# Calculated density and volume per atom of crystals that contain oxygen

Using UPET with PET-OMat-S, I obtained density and volume per atom for 10 crystals that contain oxygen. These are listed in the table. The mean atomic mass is given by the formula and was not part of the calculations.

```json
[
  {"crystal": "Li8PbO6 (R-3)", "density (g/cm³)": 4.2, "mean atomic mass (u)": 23.9, "volume per atom (Å³)": 9.524},
  {"crystal": "CdNiSi2O6 (C2/c)", "density (g/cm³)": 4.7, "mean atomic mass (u)": 32.3, "volume per atom (Å³)": 11.527},
  {"crystal": "MgZn2Cd3O6 (P31m)", "density (g/cm³)": 5.6, "mean atomic mass (u)": 49.0, "volume per atom (Å³)": 14.601},
  {"crystal": "Sr3HfTi2O9 (P4/mmm)", "density (g/cm³)": 5.8, "mean atomic mass (u)": 45.4, "volume per atom (Å³)": 12.945},
  {"crystal": "Sr2TaAlO6 (P4/mmm)", "density (g/cm³)": 6.4, "mean atomic mass (u)": 47.9, "volume per atom (Å³)": 12.360},
  {"crystal": "GeSn3O8 (Immm)", "density (g/cm³)": 6.5, "mean atomic mass (u)": 46.4, "volume per atom (Å³)": 11.912},
  {"crystal": "HfNbVIrO8 (Pmmm)", "density (g/cm³)": 7.6, "mean atomic mass (u)": 53.5, "volume per atom (Å³)": 11.774},
  {"crystal": "Lu2WMoO8 (Immm)", "density (g/cm³)": 8.1, "mean atomic mass (u)": 63.1, "volume per atom (Å³)": 12.998},
  {"crystal": "Ba2HfReO6 (P4/mmm)", "density (g/cm³)": 8.6, "mean atomic mass (u)": 73.5, "volume per atom (Å³)": 14.147},
  {"crystal": "BiO2 (C2/c)", "density (g/cm³)": 9.0, "mean atomic mass (u)": 80.3, "volume per atom (Å³)": 14.897}
]
```

As a rule, the volume per atom is larger where the mean atomic mass is higher, though not in every case. This does not hold for HfNbVIrO8 and Sr3HfTi2O9. Although HfNbVIrO8 has the higher mean atomic mass (53.5 u against 45.4 u), its volume per atom of 11.774 Å³ is smaller than that of Sr3HfTi2O9, 12.945 Å³. Comparing Lu2WMoO8 with MgZn2Cd3O6 gives another exception. Lu2WMoO8 has the higher mean atomic mass, 63.1 u compared with 49.0 u. Its volume per atom, however, is smaller, with 12.998 Å³ for Lu2WMoO8 and 14.601 Å³ for MgZn2Cd3O6. The largest value of volume per atom in this set, 14.897 Å³, is that of BiO2. The smallest, 9.524 Å³, is that of Li8PbO6.